Computed energy above the bulk and maximum atomic spin moment across sheets that contain vanadium

For each of 14 sheets that contain vanadium, the energy above the bulk and maximum atomic spin moment were calculated with PBE+D3(BJ), using GPAW 26.7.0, and are entered in the table.

```
crystal            form  energy above the bulk (J/m²)  max. spin moment of an atom (μB)
VAgP2Se6   single layer                         0.372                             1.806
TiVTe2Se2  single layer                         0.602                             1.251
HfTaVSe6       2 layers                         0.552                             1.476
V2BrClO2   single layer                         0.277                             1.851
ZrHfVSe6       2 layers                         0.418                             1.713
VMo2Se2S4      2 layers                         0.629                             0.433
NbVSnS6    single layer                         0.477                             0.946
TaVSnS6    single layer                         0.453                             1.255
VAlTe2Se2  single layer                         0.511                             0.963
VOF            2 layers                         0.421                             1.843
VTe2           4 layers                         0.659                             0.689
VPtTe2Se2  single layer                         0.625                             0.952
VSnSe3S    single layer                         0.454                             0.916
VSnS4          3 layers                         0.435                             0.779
```

Where the maximum atomic spin moment is larger, the energy above the bulk tends to be lower. The trend fails for TiVTe2Se2 and VSnS4. Although the maximum atomic spin moment of TiVTe2Se2 is larger (1.251 μB, against 0.779 μB), its energy above the bulk is higher, at 0.602 J/m² against 0.435 J/m². The largest maximum atomic spin moment in the table is that of V2BrClO2 (1.851 μB), the smallest that of VMo2Se2S4 (0.433 μB).